For 9 crystals of three elements we calculated the minimum direct gap and formation energy with rev-vdW-DF2 in Quantum ESPRESSO, and the results are in the table below. The mean atomic mass in the table comes straight from the formula, not from the calculations.

| crystal | mean atomic mass (u) | minimum direct gap (eV) | formation energy (eV/atom) |
|---|---|---|---|
| ZrHfSe4 (P-3m1) | 97.6 | 1.1 | -1.39 |
| AlB2N3 (P6_3/mcm) | 15.1 | 3.0 | -1.10 |
| CdPb5S6 (Cmm2) | 111.7 | 0.6 | -0.53 |
| B2SbN3 (P6_3/mcm) | 30.9 | 0.5 | -0.37 |
| B4PN3 (P-6m2) | 14.5 | 0.2 | -0.30 |
| Sn5Se7S3 (P3m1) | 82.8 | 0.8 | -0.38 |
| GeSnS2 (P2_1/m) | 63.9 | 1.0 | -0.48 |
| ScAlSe3 (P3m1) | 61.8 | 1.2 | -1.29 |
| MgPbI4 (R-3m) | 123.2 | 1.9 | -0.90 |

On the whole, the minimum direct gap and the formation energy move in opposite directions: a larger minimum direct gap tends to come with a lower formation energy. AlB2N3 and ZrHfSe4 go the other way. Although the minimum direct gap of AlB2N3 (3.0 eV) is larger than that of ZrHfSe4 (1.1 eV), the formation energy of AlB2N3 (-1.10 eV/atom) is higher than that of ZrHfSe4 (-1.39 eV/atom). The formation energy ranges from -1.39 eV/atom for ZrHfSe4 up to -0.30 eV/atom for B4PN3.